For 10 carbon vacancies, we calculated the outward shift of the neighbours, defect formation energy and density of states near the Fermi level with PBEsol, using VASP, and the results are collected in the table below.

```
crystal     crystal structure                                                                 defect  mean outward shift of neighbours (Å)  defect formation energy (eV)  DOS within 0.4 eV of the Fermi level (states/eV per atom)
TaMo2Si2C5               P3m1                              C vacancy (site 2 of 5), cell of 39 atoms                                   0.0                         0.346                                                      0.477
Nb6C5N                  P-31m                              C vacancy (site 1 of 3), cell of 35 atoms                                   0.1                         0.427                                                      0.433
YC2                    I4/mmm                                            C vacancy, cell of 23 atoms                                  -0.5                         0.488                                                      0.240
Ta4NbC5                  R-3m                              C vacancy (site 1 of 3), cell of 39 atoms                                   0.0                         0.497                                                      0.338
TiNbCN                    R3m                                            C vacancy, cell of 27 atoms                                   0.1                         0.917                                                      0.380
NbC               zinc blende                                            C vacancy, cell of 31 atoms                                   0.0                         1.466                                                      0.541
TaMoCN                  P-6m2                                            C vacancy, cell of 31 atoms                                   0.1                         1.489                                                      0.419
Zr2CN                    R-3m                                            C vacancy, cell of 27 atoms                                   0.1                         1.503                                                      0.271
TaNb2CN2                P-6m2  C vacancy, +1.5% biaxial strain in the (0001) plane, cell of 23 atoms                                   0.0                         2.130                                                      0.345
TiTaAlC                 P-3m1                             C vacancy (next to 6 Ti), cell of 31 atoms                                   0.1                         3.103                                                      0.418
```

The values of the density of states near the Fermi level span from 0.240 states/eV per atom, found for the C vacancy in YC2, to 0.541 states/eV per atom, found for the C vacancy in NbC. The data give no clear sign that the defect formation energy depends on the density of states near the Fermi level in this set. The C vacancy in TaMoCN and the C vacancy in TiTaAlC have nearly the same density of states near the Fermi level (0.419 states/eV per atom and 0.418 states/eV per atom), but their defect formation energy differs clearly, at 1.489 eV and 3.103 eV. Each defect is taken as neutral, and its energy refers to exchange of atoms with the pure elements.